Mean nearest-neighbour distance and density for crystals of space group Cmc2_1

Calculations with PET-MAD-S 1.6+D3(BJ) in UPET 0.3.1 gave the mean nearest-neighbour distance and density shown here. The set covers 11 crystals of space group Cmc2_1. Mean atomic mass comes from the formula, not from the calculations.

```
crystal,mean atomic mass (u),mean nearest-neighbour distance (Å),density (g/cm³)
Ag2GeS3,64.09,2.2934,4.9
HBr,40.46,1.4486,3.0
TaZn2N3,58.96,1.9550,7.9
HCl,18.23,1.3086,1.7
GaInTe3,113.47,2.6740,5.9
HI,63.95,1.6434,3.8
AlGa2As3,65.20,2.4424,4.8
Zn2PN3,33.96,1.7505,5.5
ScHO2,19.49,1.5311,3.1
Li2SiO3,14.99,1.7089,2.6
Cu2SiS3,41.89,2.1652,4.1
```

A larger mean nearest-neighbour distance usually goes with a higher density in this table. The trend fails for AlGa2As3 against TaZn2N3. Mean nearest-neighbour distance: 2.4424 Å and 1.9550 Å. Density: 4.8 g/cm³ and 7.9 g/cm³. The density of AlGa2As3 is lower despite the larger mean nearest-neighbour distance. One more exception concerns Li2SiO3 and ScHO2. The mean nearest-neighbour distance is 1.7089 Å for Li2SiO3 and 1.5311 Å for ScHO2, so it is larger for Li2SiO3. The density is 2.6 g/cm³ for Li2SiO3 and 3.1 g/cm³ for ScHO2. So Li2SiO3 has the lower density here as well. Of all entries, TaZn2N3 shows the highest density, 7.9 g/cm³. At the other end is HCl, with 1.7 g/cm³.